Table of effective electron mass, band gap and mean nearest-neighbour distance for crystals that contain scandium

Using SIESTA 5.4.2 with vdW-DF-cx, the effective electron mass, band gap and mean nearest-neighbour distance were calculated for 12 crystals that contain scandium. The table shows the results.

| crystal | structure | electron mass (mₑ) | band gap (eV) | mean nearest-neighbour distance (Å) |
|---|---|---|---|---|
| YSc6InN8 | Cmmm | 0.3 | 0.39 | 2.246 |
| ScN | P6_3/mmc | 0.3 | 0.37 | 2.137 |
| ScAlN2 | R-3m | 0.4 | 0.78 | 2.122 |
| Sc2GaInO6 | R3 | 0.4 | 3.02 | 2.032 |
| ScAgO2 | P6_3/mmc | 0.6 | 2.15 | 2.088 |
| Sc2AlN3 | I-4m2 | 0.6 | 2.07 | 2.020 |
| Sc4GeTe7 | P-3m1 | 0.7 | 0.40 | 2.880 |
| Sc2GaInS6 | R3 | 1.1 | 1.59 | 2.489 |
| Sc2HfGeO7 | Cm | 1.6 | 4.36 | 1.893 |
| Sc2I3Br3 | R3 | 1.7 | 1.87 | 2.729 |
| Sc2SiGeO7 | Cm | 2.4 | 4.50 | 1.769 |
| LaSc2AlO6 | R3 | 3.4 | 4.34 | 2.004 |

In most cases, a crystal with a larger band gap has a smaller mean nearest-neighbour distance. Sc2I3Br3 goes against this tendency. Its band gap is larger than that of ScN (1.87 eV against 0.37 eV), yet its mean nearest-neighbour distance, 2.729 Å, is larger than the 2.137 Å of ScN. Sc4GeTe7 has the largest mean nearest-neighbour distance in the table, 2.880 Å, and Sc2SiGeO7 the smallest, 1.769 Å.